Calculated density, mean nearest-neighbour distance and elastic constant C33 of crystals that contain mercury

The following table summarises the density, mean nearest-neighbour distance and elastic constant C33 of 9 crystals that contain mercury, each calculated with r2SCAN as implemented in VASP.

| crystal | structure | density (g/cm³) | mean nearest-neighbour distance (Å) | C33 (GPa) |
|---|---|---|---|---|
| HgSe | P3_121 | 8.3 | 2.5162 | 39 |
| AlCuHg2Se4 | I-4 | 6.6 | 2.4783 | 72 |
| Cd2HgTe3 | P3m1 | 6.3 | 2.8407 | 67 |
| Cd2HgSe3 | P3m1 | 6.3 | 2.6636 | 80 |
| GaAgHg2S4 | I-42m | 6.2 | 2.3935 | 73 |
| MgHgSn2As4 | I-4 | 5.6 | 2.6226 | 75 |
| Cd2HgS3 | P3m1 | 5.6 | 2.5531 | 92 |
| Be3HgSeS3 | P3m1 | 4.8 | 2.1774 | 200 |
| Mg2HgSeS2 | P3m1 | 4.4 | 2.5007 | 92 |

Among the crystals in the table, Be3HgSeS3 has the highest elastic constant C33 (200 GPa) and HgSe has the lowest elastic constant C33 (39 GPa). Looking down the table, one sees that the density mostly runs opposite to the elastic constant C33: crystals with a higher elastic constant C33 usually have a lower density. Cd2HgSe3 is an exception to this trend: its elastic constant C33 is higher than that of GaAgHg2S4 (80 GPa against 73 GPa), yet its density is higher (6.3 g/cm³ against 6.2 g/cm³). Consider Cd2HgS3 92 GPa, Cd2HgSe3 80 GPa, Cd2HgTe3 67 GPa. Here one element is exchanged for the one below it in the same group, and each exchange lowers the elastic constant C33.